Debye temperature, longitudinal speed of sound, maximum zone-centre phonon frequency without LO shift and elastic constant C11 for crystals that contain gallium

We start from a table of 16 crystals that contain gallium. For each one it gives the Debye temperature, longitudinal speed of sound, maximum zone-centre phonon frequency without LO shift and elastic constant C11, as calculated with PBEsol in GPAW 26.7.0.

```
crystal       structure  elastic Debye temperature (K)  longitudinal speed of sound (km/s)  max. phonon at Γ, no LO shift (cm⁻¹)  C11 (GPa)
MnCr3AlGa          P4mm                            595                               7.239                                 408.1        375
GaP         zinc blende                            425                               6.162                                 364.8        134
GaP            wurtzite                            421                               6.137                                 369.5        159
LiGaS2            P-3m1                            410                               5.569                                 379.1        145
AlGa4As5            I-4                            337                               5.068                                 345.3        118
LaGa2            P6/mmm                            330                               4.686                                 248.6        163
GaAs           wurtzite                            326                               4.904                                 268.4        131
LiGaS2             P3m1                            297                               4.756                                 472.0         83
LuGa3        Cu3Au type                            286                               3.956                                 189.4        139
GaInAs2           P-4m2                            273                               4.388                                 243.6        109
GaInAs2            P3m1                            269                               4.357                                 249.0        105
Ga2InSbAs2        I-4m2                            267                               4.294                                 242.4        106
AgGaS2            I-42d                            257                               4.649                                 361.5         94
GaSb           wurtzite                            250                               4.077                                 223.3         96
GaInSb2            P3m1                            216                               3.734                                 206.9         80
GaCuHg2Te4          I-4                            175                               3.224                                 205.9         65
```

If we order the crystals by longitudinal speed of sound, the Debye temperature mostly increases along the list as well. Check AgGaS2 and LuGa3 for yourself. AgGaS2 has the higher longitudinal speed of sound (4.649 km/s, against 3.956 km/s for LuGa3), yet its Debye temperature (257 K) is lower than that of LuGa3 (286 K). Going down the group, the longitudinal speed of sound falls at each step: GaP (wurtzite) 6.137 km/s, GaAs 4.904 km/s, GaSb 4.077 km/s.